**Formation energy and mean nearest-neighbour distance for a set of crystals that contain zirconium**

This table holds calculated formation energy and mean nearest-neighbour distance for 11 crystals that contain zirconium. The method is PET-OMat-S, the program UPET.

```
crystal,structure,formation energy (eV/atom),mean nearest-neighbour distance (Å)
ZrAg,P4/nmm,-0.1377,2.92
ZrInIr4,F-43m,-0.3324,2.78
Zr2ZnInNi,Cmmm,-0.4160,2.64
ZrNi3,P6_3/mmc,-0.4660,2.53
ZrTi2NbSi4,Pmmm,-0.4725,2.63
Zr2Ti2Pt3Si5,C2,-0.5780,2.52
Zr2Mo3N5,R-3m,-0.8125,2.19
ZrHf2C3,P-3m1,-0.9755,2.33
ZrHfNiP,P2_1/m,-0.9898,2.49
Zr4NbN5,Immm,-1.6413,2.27
Zr3HfN4,P-3m1,-1.7716,2.29
```

In most cases, the crystals with the higher formation energy also have the larger mean nearest-neighbour distance. One exception is Zr2Mo3N5. Its formation energy is higher than that of ZrHfNiP, -0.8125 eV/atom against -0.9898 eV/atom, but its mean nearest-neighbour distance is smaller, 2.19 Å against 2.49 Å. The mean nearest-neighbour distance ranges from 2.19 Å for Zr2Mo3N5 to 2.92 Å for ZrAg.